The following table summarises the mean nearest-neighbour distance and surface energy of 16 films with (001) faces, each calculated with MACE-MPA-0 as implemented in MACE.

| crystal | crystal structure | film | mean nearest-neighbour distance (Å) | surface energy (J/m²) |
|---|---|---|---|---|
| CaBr2(001) | rutile | 8.8 Å | 2.8221 | 0.287 |
| InAs(001) | rock salt | 14.4 Å | 2.8157 | 0.289 |
| Ga2In3Te3Se2(001) | C2/m | 13.5 Å | 2.7648 | 0.240 |
| Pt2Ir(001) | Immm | 16.7 Å | 2.7230 | 1.982 |
| InP(001) | rock salt | 13.7 Å | 2.7206 | 0.257 |
| Rh(001) | fcc | 7.7 Å | 2.6766 | 2.334 |
| Al2Ni(001) | Immm | 8.0 Å | 2.5687 | 1.297 |
| W3Si4Ge2(001) | C2/m | 4.5 Å | 2.4937 | 1.965 |
| Fe(001) | bcc | 14.2 Å | 2.4772 | 2.496 |
| FeGe(001) | P2_13 | 4.6 Å | 2.4344 | 1.325 |
| IrSi(001) | Pnma | 6.3 Å | 2.3919 | 2.128 |
| Ba2PdO3(001) | Immm | 13.2 Å | 2.2805 | 0.489 |
| ZrN(001) | rock salt | 6.9 Å | 2.2597 | 1.420 |
| MoP4(001) | C2/c | 5.5 Å | 2.2308 | 0.926 |
| Sr2PdO3(001) | Immm | 19.1 Å | 2.2031 | 0.647 |
| GeO2(001) | rutile | 5.8 Å | 1.8144 | 0.886 |

The largest mean nearest-neighbour distance in the table belongs to CaBr2(001), with 2.8221 Å, and the smallest mean nearest-neighbour distance to GeO2(001), with 1.8144 Å. We find no clear connection between the mean nearest-neighbour distance and the surface energy for these crystals. Ba2PdO3(001) and ZrN(001) have nearly the same mean nearest-neighbour distance (2.2805 Å and 2.2597 Å), but their surface energy differs clearly: 0.489 J/m² for Ba2PdO3(001) and 1.420 J/m² for ZrN(001).